The table lists the elastic constant C13 and density of 12 crystals of three elements, calculated with MACE-MPA-0 in MACE.

```
crystal     structure  C13 (GPa)  density (g/cm³)
YAlP2            P3m1      47.76            2.908
Al3Sb2As         P3m1      35.10            4.010
NaAuCl2          P3m1      17.27            4.186
HfMn4Al8       I4/mmm      49.43            5.453
Cd2AsBr          P3m1      30.77            5.606
TaMn4Al8       I4/mmm      51.55            5.610
Co2Pt3Si10     I4/mmm     138.28            7.279
TbInAs          P-6m2      31.21            7.965
Ni6BC2          P-62m     200.53            8.341
Fe2Co3Ni3        P4mm     147.96            8.573
Fe5NiRh4         P4/m     178.50            9.325
LaInAu          P-62m      57.93            9.587
```

The highest elastic constant C13 in the table was found for Ni6BC2, at 200.53 GPa, and the lowest for NaAuCl2, at 17.27 GPa. Across the table, the elastic constant C13 and the density mostly increased together. The tendency did not hold for YAlP2 compared with Cd2AsBr: with a higher elastic constant C13 (47.76 GPa against 30.77 GPa), YAlP2 had a lower density, 2.908 g/cm³ against 5.606 g/cm³. HfMn4Al8 and TbInAs also departed from the trend. Although the elastic constant C13 of HfMn4Al8 (49.43 GPa) was higher than that of TbInAs (31.21 GPa), the density of HfMn4Al8 was lower, at 5.453 g/cm³ compared with 7.965 g/cm³. Averaged over the 3 crystals that contain nickel, the elastic constant C13 was 175.66 GPa. The remaining crystals averaged 51.03 GPa.